The following table gives calculated values for the band gaps of 11 crystals of two elements. The calculations were carried out in PySCF with PBEsol0. The crystal structures used here had previously been relaxed with PBEsol. Only the mean atomic mass is not a calculated quantity here, as it follows from the formula.

\begin{tabular}{lrr}
\hline
crystal & mean atomic mass (u) & band gap (eV) \\
\hline
IrSi (P2\_13) & 110.15 & 0.0 \\
Ge3Sn (P-4m2) & 84.15 & 0.0 \\
GaAs (zinc blende) & 72.32 & 1.7 \\
GaAs (wurtzite) & 72.32 & 1.8 \\
Si3Ge5 (P3m1) & 55.93 & 1.5 \\
Si3Sn (R3m) & 50.74 & 1.2 \\
GaP (zinc blende) & 50.35 & 2.8 \\
Si5Ge (P3m1) & 35.51 & 1.8 \\
TiO2 (I4\_1/amd) & 26.62 & 4.3 \\
AlN (P6\_3/mmc) & 20.49 & 5.6 \\
AlN (rock salt) & 20.49 & 6.6 \\
\hline
\end{tabular}

It is useful to divide the table into two groups. For the 4 crystals that contain silicon, the mean band gap is 1.1 eV. For the other crystals it is 3.3 eV. The table suggests an inverse connection between mean atomic mass and band gap. Crystals with a higher mean atomic mass usually show a smaller band gap. The tendency does not hold for every pair. Compare GaAs (wurtzite) and Si3Sn: GaAs (wurtzite) has the higher mean atomic mass (72.32 u against 50.74 u), while its band gap is larger (1.8 eV against 1.2 eV).